## Results for crystals of space group F-43m that contain palladium: density of states near the Fermi level, density, formation energy and volume per atom

For each of 6 crystals of space group F-43m that contain palladium, the table gives density of states near the Fermi level, density, formation energy and volume per atom. Values are results of PW91 calculations carried out with SIESTA 5.4.2.

| crystal | DOS within 0.2 eV of the Fermi level (states/eV per atom) | density (g/cm³) | formation energy (eV/atom) | volume per atom (Å³) |
|---|---|---|---|---|
| Li2InPd | 0.380 | 5.86 | -0.4986 | 16.66 |
| ScZnAlPd | 0.427 | 6.22 | -0.7102 | 16.26 |
| LuZnAlPd | 0.405 | 8.93 | -0.6503 | 17.38 |
| GaNiCuPd | 0.542 | 9.43 | -0.3000 | 13.13 |
| InNiCuPd | 0.536 | 9.62 | -0.1553 | 14.82 |
| NiCuPdSn | 0.502 | 9.68 | -0.1805 | 14.89 |

In this table the density of states near the Fermi level is highest for GaNiCuPd and lowest for Li2InPd, with values of 0.542 states/eV per atom and 0.380 states/eV per atom. The volume per atom and the density of states near the Fermi level broadly move in opposite directions: a larger volume per atom usually comes with a lower density of states near the Fermi level. The tendency does not hold for LuZnAlPd compared with Li2InPd. With a larger volume per atom (17.38 Å³, against 16.66 Å³ for Li2InPd), LuZnAlPd has a higher density of states near the Fermi level, 0.405 states/eV per atom against 0.380 states/eV per atom. For the 3 crystals in the table that contain copper, the density of states near the Fermi level averages 0.527 states/eV per atom. The remaining crystals average 0.404 states/eV per atom.